### Mean nearest-neighbour distance and minimum direct gap for a set of crystals of four elements

For this exercise I calculated the mean nearest-neighbour distance and minimum direct gap of 9 crystals of four elements with AM05, running SIESTA, and collected the results in the table below. The formula alone fixes the mean atomic mass, so this column does not depend on the calculations.

```
crystal     structure  mean nearest-neighbour distance (Å)  mean atomic mass (u)  minimum direct gap (eV)
Pb4Te2SeS        C2/m                                 3.07                 149.4                    0.618
GePb2Se2S        Immm                                 2.88                 112.8                    0.168
Rb2GaInSe4      I-42m                                 2.74                  83.9                    1.951
LaAgSO         P4/nmm                                 2.51                  73.7                    1.448
MgTiBi2O6          R3                                 2.05                  58.6                    2.609
Sr2ZrPbO6      P4/mmm                                 2.25                  57.0                    0.823
HfGeSn2O8          Cm                                 2.00                  51.4                    1.915
Ba2ZrTiO6      P4/mmm                                 2.18                  51.0                    2.011
Zr2HfGeO8          Cm                                 1.99                  46.8                    3.582
```

As a rule, where the mean nearest-neighbour distance is larger, the minimum direct gap is smaller. Not every pair fits. The minimum direct gap of Rb2GaInSe4 is larger than that of Sr2ZrPbO6 (1.951 eV against 0.823 eV), although the mean nearest-neighbour distance of Rb2GaInSe4 is larger (2.74 Å against 2.25 Å).